**A data brief on crystals that contain tin: density and mean nearest-neighbour distance**

The table below gives the density and mean nearest-neighbour distance of 7 crystals that contain tin, calculated with PBEsol in the unnamed code.

| crystal | structure | density (g/cm³) | mean nearest-neighbour distance (Å) |
|---|---|---|---|
| SrSn2Sb2 | P-3m1 | 5.825 | 3.06 |
| Sn4Se3S | Pmmm | 6.011 | 2.93 |
| Sn4P4IBr3 | P1 | 4.733 | 2.64 |
| Zn2Sn3S5 | I4/mmm | 5.082 | 2.50 |
| Ce2CdSnO6 | R3 | 6.763 | 2.25 |
| Zn2SnO3 | P3m1 | 6.025 | 2.02 |
| ZnSn2H6 | I4/mmm | 5.384 | 1.99 |

There is no clear connection between the mean nearest-neighbour distance and the density of these crystals.